ABINIT 10.8.3 calculations at the PBE level gave the band gap and formation energy of the 15 crystals of space group R32 listed here. No calculation enters the mean atomic mass, which follows from the formula.

| crystal | band gap (eV) | formation energy (eV/atom) | mean atomic mass (u) |
|---|---|---|---|
| Ba2Si3C | 0.00 | 0.01 | 61.8 |
| K2Si3C | 0.00 | 0.45 | 29.1 |
| VCrO3 | 0.00 | −2.12 | 30.2 |
| Mo3PC2 | 0.00 | −0.14 | 57.1 |
| Ca2Si3C | 0.00 | −0.11 | 29.4 |
| MgSnO3 | 2.14 | −2.01 | 38.2 |
| Ga3InB4O12 | 2.36 | −2.04 | 28.0 |
| YAl2GaO6 | 2.71 | −2.65 | 30.9 |
| ScInO3 | 2.78 | −2.48 | 41.6 |
| MgGeO3 | 2.82 | −2.04 | 29.0 |
| ScGaO3 | 3.66 | −2.60 | 32.5 |
| AlGaO3 | 3.73 | −2.36 | 28.9 |
| YScAl2O6 | 4.07 | −3.20 | 28.4 |
| BaAl2B2O7 | 4.70 | −2.83 | 27.1 |
| LuYAl2O6 | 5.30 | −3.24 | 41.4 |

The formation energy is highest for K2Si3C (0.45 eV/atom) and lowest for LuYAl2O6 (−3.24 eV/atom). Where the band gap is larger, the formation energy is mostly lower. Compare MgSnO3 and VCrO3: the band gap is 2.14 eV against 0.00 eV, the formation energy −2.01 eV/atom against −2.12 eV/atom, so MgSnO3 combines a larger band gap with a formation energy that is higher. The tendency also fails for AlGaO3 and YAl2GaO6. Although the band gap of AlGaO3 is larger (3.73 eV against 2.71 eV), its formation energy is higher (−2.36 eV/atom against −2.65 eV/atom for YAl2GaO6). The 4 crystals that contain carbon have a mean formation energy of 0.05 eV/atom, the others one of −2.51 eV/atom.